The table below lists the density, formation energy, lattice parameter a and density of states near the Fermi level of 6 crystals with the rock-salt structure, all calculated with revPBE in GPAW.

```
crystal	density (g/cm³)	formation energy (eV/atom)	a (Å)	DOS within 0.2 eV of the Fermi level (states/eV per atom)
CoSi	5.578	0.14	4.6968	0.785
ScSb	5.332	-0.94	5.9221	0.178
NbP	6.252	-0.62	5.0867	0.768
TaC	14.129	-0.65	4.4932	0.326
ScBi	7.537	-0.67	6.0713	0.195
YTe	6.036	-1.30	6.1992	0.617
```

If you sort by density of states near the Fermi level, you will see the formation energy climb along with it for most of the crystals, though not for every one. For YTe and ScBi the rule breaks down. The density of states near the Fermi level is 0.617 states/eV per atom for YTe and 0.195 states/eV per atom for ScBi, while the formation energy is −1.30 eV/atom for YTe and −0.67 eV/atom for ScBi, so the formation energy of YTe is lower. The density of states near the Fermi level ranges from 0.178 states/eV per atom for ScSb up to 0.785 states/eV per atom for CoSi.